Below are the density of states near the Fermi level, surface energy and work function of 14 films that contain copper. The calculations used PBEsol as implemented in the unnamed code.

\begin{tabular}{lrrrrr}
\hline
crystal & crystal structure & film & DOS within 0.2 eV of the Fermi level (states/eV per atom) & surface energy (J/m²) & work function (eV) \\
\hline
Sr2FeCuSO3(100) & P4/nmm & 7.7 Å & 0.24 & 0.8 & 3.57 \\
BaCu4As2(10-10) & R-3m & 6.0 Å & 0.35 & 0.9 & 3.32 \\
Cu3AuSn4(010) & C2/m & 8.4 Å & 0.46 & 1.0 & 4.57 \\
Cu2AgSn(001) & Cmcm & 4.4 Å & 0.51 & 1.0 & 4.50 \\
CuAsS(001) & Pnma & 8.0 Å & 0.53 & 1.1 & 4.91 \\
MgCu4P2(001) & P4\_2/mnm & 9.3 Å & 0.17 & 1.1 & 4.83 \\
Cu3Sn(0001) & P6\_3/mmc & 8.5 Å & 0.28 & 1.1 & 4.54 \\
Cu3Ge(0001) & P6\_3/mmc & 12.5 Å & 0.30 & 1.1 & 4.76 \\
CoCuSn2(10-10) & P-3m1 & 10.3 Å & 0.73 & 1.2 & 4.31 \\
Al3Cu4(11-20) & R-3m & 4.0 Å & 0.35 & 1.4 & 4.47 \\
CoCuPt2(110) & Pmmm & 8.6 Å & 1.03 & 1.9 & 5.29 \\
CoCu2(110) & I4/mmm & 5.2 Å & 0.97 & 2.2 & 4.71 \\
Zr2Cu(001) & I4/mmm & 11.0 Å & 1.60 & 2.3 & 4.05 \\
V3Cu2(001) & I4/mmm & 13.7 Å & 0.92 & 2.3 & 4.65 \\
\hline
\end{tabular}

Zr2Cu(001) has the highest density of states near the Fermi level in the table, 1.60 states/eV per atom, and MgCu4P2(001) has the lowest density of states near the Fermi level, 0.17 states/eV per atom. Crystals with a higher density of states near the Fermi level mostly have a higher surface energy as well. BaCu4As2(10-10) and MgCu4P2(001) go against this tendency. BaCu4As2(10-10) has the higher density of states near the Fermi level (0.35 states/eV per atom against 0.17 states/eV per atom), yet its surface energy is lower: 0.9 J/m² against 1.1 J/m².